Computed volume per atom, elastic constant C33, Poisson's ratio and bulk modulus of selected crystals of two elements

We report calculated volume per atom, elastic constant C33, Poisson's ratio and bulk modulus for 8 crystals of two elements. Calculations used PBE+D3(BJ) in VASP.

```
crystal,structure,volume per atom (Å³),C33 (GPa),Poisson's ratio,bulk modulus (GPa)
HfO2,P6_3mc,13.23,31,0.214,76
ZrO2,CdI2 type,14.10,35,0.264,68
VS2,CdI2 type,15.96,58,0.183,56
TaS2,CdI2 type,18.54,63,0.193,53
HfS2,P6_3mc,21.84,42,0.245,40
SnS2,P6_3mc,22.57,31,0.229,35
ZnCl2,P4_2/nmc,24.08,16,0.279,18
In2Se3,R-3m,24.95,42,0.274,40
```

In2Se3 has the largest volume per atom in the table (24.95 Å³), and HfO2 has the smallest volume per atom (13.23 Å³). In most cases the volume per atom is smaller where the bulk modulus is higher. Compared with SnS2, In2Se3 has a higher bulk modulus (40 GPa against 35 GPa), while its volume per atom is larger (24.95 Å³ against 22.57 Å³).